Here we compare 15 crystals of space group I-4 by their mean nearest-neighbour distance, band gap and formation energy. Every value comes from a WC calculation in SIESTA.

| crystal | mean nearest-neighbour distance (Å) | band gap (eV) | formation energy (eV/atom) |
|---|---|---|---|
| La8SnPb5 | 3.2456 | 0.0 | −0.6525 |
| Cd2GeSnAs4 | 2.5379 | 0.0 | −0.0597 |
| InTlAg2S4 | 2.5134 | 0.0 | −0.3357 |
| Zn2SiSnBi4 | 2.7450 | 0.0 | 0.2534 |
| MgHgPb2As4 | 2.6651 | 0.0 | 0.0050 |
| Zn2SiSnAs4 | 2.4365 | 0.5 | −0.1139 |
| Al2CuAuSe4 | 2.4444 | 0.7 | −0.4803 |
| MgGa2Se4 | 2.4665 | 1.8 | −0.7897 |
| ZrTi2SnO8 | 1.9013 | 2.1 | −2.8496 |
| Ga2CdS4 | 2.3417 | 2.2 | −0.7164 |
| LiGePO4 | 1.7224 | 3.0 | −1.9451 |
| Zr2TiSiO8 | 1.8232 | 3.1 | −3.3283 |
| Zr2TiGeO8 | 1.8806 | 3.1 | −3.0503 |
| Zr2HfTiO8 | 1.9766 | 3.3 | −3.5335 |
| Hf2SiGeO8 | 1.7980 | 4.3 | −2.9741 |

On average, the band gap comes to 3.1 eV for the 6 crystals that contain oxygen and to 0.6 eV for the rest. The table shows an opposing tendency: a larger band gap usually goes with a lower formation energy. Compare Zn2SiSnAs4 with La8SnPb5. The band gap is larger for Zn2SiSnAs4, 0.5 eV against 0.0 eV, and still the formation energy of Zn2SiSnAs4 is higher: −0.1139 eV/atom against −0.6525 eV/atom.